# Calculated surface energy and mean nearest-neighbour distance for films that contain indium

Table lists 7 films that contain indium with surface energy and mean nearest-neighbour distance, calculated with PET-OMat-S in UPET 0.3.1.

```
crystal           crystal structure    film  surface energy (J/m²)  mean nearest-neighbour distance (Å)
YInN2(110)                   P4/mmm   7.2 Å                   0.79                               2.3477
AlGaInP3(010)                    Cm   6.0 Å                   0.76                               2.3909
AlGaInSb3(100)                 Imm2  11.1 Å                   0.43                               2.7222
AlGa2In2As5(010)                 Cm   4.1 Å                   0.43                               2.4760
Ga4InSb5(11-20)                 R3m   4.5 Å                   0.34                               2.6650
InSb(100)                     I-4m2  14.9 Å                   0.27                               3.0290
GaInSbP(11-20)                  R3m   8.6 Å                   0.23                               2.5307
```

Range of surface energy: from 0.23 J/m² for GaInSbP(11-20) to 0.79 J/m² for YInN2(110). In most rows a higher surface energy goes with a smaller mean nearest-neighbour distance. Exception: AlGaInSb3(100) has the higher surface energy (0.43 J/m² vs 0.23 J/m² for GaInSbP(11-20)), but its mean nearest-neighbour distance is larger (2.7222 Å vs 2.5307 Å). Averaged over the 4 crystals that contain antimony, the surface energy is 0.32 J/m². Over the rest it is 0.66 J/m².